In the table below are the volume per atom, minimum direct gap and density of 17 crystals of space group Cc. These values were not taken from elsewhere but calculated by us with r2SCAN in VASP. No calculation stands behind the mean atomic mass, which we obtained from the formula of each crystal.

| crystal | mean atomic mass (u) | volume per atom (Å³) | minimum direct gap (eV) | density (g/cm³) |
|---|---|---|---|---|
| AgHgBiS3 | 102.27 | 23.949 | 1.639 | 7.1 |
| SnSeS | 76.58 | 30.714 | 1.944 | 4.1 |
| InCuSeS | 72.35 | 22.818 | 0.264 | 5.3 |
| In2S3 | 65.16 | 26.344 | 2.105 | 4.1 |
| HfSnO4 | 60.20 | 29.171 | 4.453 | 3.4 |
| WSnO5 | 54.65 | 12.038 | 1.918 | 7.5 |
| YNbCd2O6 | 50.26 | 14.774 | 3.237 | 5.6 |
| AlIn2N3 | 49.77 | 13.643 | 1.099 | 6.1 |
| Ga3P2N | 47.52 | 16.826 | 1.473 | 4.7 |
| Zr2N2O | 45.29 | 12.919 | 2.430 | 5.8 |
| SnSiO4 | 35.13 | 16.296 | 3.876 | 3.6 |
| AlGa2N3 | 34.74 | 11.083 | 2.979 | 5.2 |
| YMg2NbO6 | 32.64 | 12.947 | 3.921 | 4.2 |
| Mg2VInO6 | 31.04 | 11.865 | 2.445 | 4.3 |
| Si3GeC2 | 30.15 | 13.262 | 0.429 | 3.8 |
| SiGeN2O | 28.95 | 12.816 | 4.468 | 3.8 |
| Na4GeO3 | 26.57 | 15.060 | 2.441 | 2.9 |

There is a general tendency for the volume per atom to be larger where the mean atomic mass is higher, even if not every crystal follows it. Against this trend, WSnO5 combines a higher mean atomic mass than Na4GeO3 (54.65 u versus 26.57 u) with a volume per atom that is smaller (12.038 Å³ versus 15.060 Å³). Among these crystals, SnSeS has the largest volume per atom, at 30.714 Å³, while AlGa2N3 has the smallest, at 11.083 Å³. The mean volume per atom of the 4 crystals that contain sulfur is 25.956 Å³. The crystals that remain have a mean volume per atom of 14.823 Å³.